Let's look at 13 crystals of four elements. We use GPAW 26.7.0 with LDA to calculate their net spin moments per atom, and the table sums them up. The structures we start from come out of an earlier relaxation with PBEsol, not with the method used here. One column is not a calculated result: the mean atomic mass, which we read off the formula.

```
crystal             mean atomic mass (u)  net moment per atom (μB)
MnFe2Pd4Pt5 (Pmm2)                 130.6                      1.05
CrAgTeSe (R3m)                      91.6                      0.75
YFeNi3Cu (P-6m2)                    64.1                      0.52
Ti3Mn3InBi (Amm2)                   79.0                      0.45
Sr2FeMoSe6 (Fm-3m)                  80.1                      0.40
TaNbCrN3 (Imm2)                     61.3                      0.38
Ti2Cr2CN3 (Cmmm)                    31.7                      0.30
Sr2NiMoO6 (Fm-3m)                   42.6                      0.20
Rb2ZnNiCl6 (P-3m1)                  50.8                      0.20
Co5Ni3SiGe3 (P3m1)                  59.7                      0.00
Li2NbOsO6 (R-3)                     39.3                      0.00
ScFe2BiO6 (R3)                      46.2                      0.00
Co6Ni2SiGe3 (P3m1)                  59.7                      0.00
```

The 3 crystals that contain oxygen have a mean net spin moment per atom of 0.07 μB, and the others have one of 0.41 μB. When the mean atomic mass goes up, the net spin moment per atom mostly goes up with it. Take Co5Ni3SiGe3 and Ti2Cr2CN3. The mean atomic mass of Co5Ni3SiGe3 is higher, 59.7 u against 31.7 u, but its net spin moment per atom, 0.00 μB, is smaller than that of Ti2Cr2CN3, 0.30 μB. Whether all of these crystals can be made is something these calculations do not show. A few exist only on paper.